## Minimum direct gap, volume per atom and formation energy of crystals of space group R3m that contain sulfur

The table lists minimum direct gap, volume per atom and formation energy for 19 crystals of space group R3m that contain sulfur, calculated with rev-vdW-DF2 in VASP. The mean atomic mass column comes from the chemical formula, not from the calculations.

```
crystal	minimum direct gap (eV)	volume per atom (Å³)	mean atomic mass (u)	formation energy (eV/atom)
Ge2Sb2Te4S	0.587	29.057	103	-0.1199
Ge2Bi2Te4S	0.713	30.124	123	-0.1588
GeSb2S4	0.202	23.260	63	-0.3299
Ge2BiSb3S8	0.221	23.503	70	-0.3474
Bi4Te3S3	0.305	30.062	131	-0.3582
GeS	0.448	20.444	52	-0.3642
Ga2TeS	0.592	26.242	75	-0.4611
InGeBiS4	0.189	23.154	75	-0.4731
ZnSnSeS	0.898	26.100	74	-0.5136
GaIn3Se2S2	0.329	26.884	80	-0.5359
ZnPbS2	1.577	26.245	84	-0.5891
GaInS2	0.818	23.991	62	-0.6389
ZnIn2S4	0.180	23.123	60	-0.6714
ZnCdSeS	0.960	24.324	72	-0.6958
SrGeS3	0.476	22.208	51	-0.7450
NaGaSeS	0.875	20.415	51	-0.8179
MoSeS	1.600	19.069	69	-0.8542
Bi2SO2	1.553	19.317	96	-0.8973
MgZnSeS	1.802	22.997	50	-1.1141
```

The table shows a tendency for volume per atom to follow formation energy. Crystals with a higher formation energy mostly have a larger volume per atom. GeS and ZnCdSeS break the pattern. Formation energy: -0.3642 eV/atom for GeS, -0.6958 eV/atom for ZnCdSeS. Volume per atom: 20.444 Å³ for GeS, 24.324 Å³ for ZnCdSeS, so the volume per atom of GeS is smaller. Similar formation energy does not mean similar volume per atom. Bi4Te3S3: -0.3582 eV/atom, 30.062 Å³. GeS: -0.3642 eV/atom, 20.444 Å³.